Here we collect 15 crystals that contain lanthanum and their elastic constant C13 and bulk modulus. Every value was calculated with MACE-MPA-0+D3(BJ), using MACE.

| crystal | C13 (GPa) | bulk modulus (GPa) |
|---|---|---|
| LaScAlBiO6 (R3) | 74.99 | 145 |
| LaGaBi2O6 (R3) | 76.62 | 107 |
| LaNbSi2O8 (I-4m2) | 127.89 | 175 |
| CsLaAu4O8 (I-4) | 80.45 | 100 |
| La2MnCdO6 (R-3) | 87.98 | 141 |
| LaGaB2O6 (R3) | 70.77 | 102 |
| LaScAl2O6 (P-3m1) | 138.40 | 158 |
| LaSc2BiO6 (R3) | 65.40 | 114 |
| LaSc2GaO6 (R3) | 95.10 | 156 |
| LaLuSc2O6 (R3) | 84.01 | 144 |
| LaAl2BiO6 (P-3m1) | 144.38 | 157 |
| LaYS3 (P3m1) | 58.05 | 67 |
| La2GeI2 (R-3m) | 12.36 | 26 |
| LaTaPb2O6 (R-3) | 81.19 | 114 |
| La2TiPbO6 (R-3) | 52.59 | 108 |

LaNbSi2O8 comes out with the highest bulk modulus, at 175 GPa, while La2GeI2 has the lowest bulk modulus, at 26 GPa. There is a rough trend that the bulk modulus is higher where the elastic constant C13 is higher. CsLaAu4O8 and LaSc2BiO6 go the other way. Although the elastic constant C13 of CsLaAu4O8 (80.45 GPa) is higher than that of LaSc2BiO6 (65.40 GPa), the bulk modulus of CsLaAu4O8 (100 GPa) is lower than that of LaSc2BiO6 (114 GPa). Likewise, LaTaPb2O6 has the higher elastic constant C13 when set against LaScAlBiO6 (81.19 GPa and 74.99 GPa), yet its bulk modulus is lower, with 114 GPa for LaTaPb2O6 and 145 GPa for LaScAlBiO6. The 3 crystals that contain aluminium have a mean bulk modulus of 153 GPa, the others one of 113 GPa.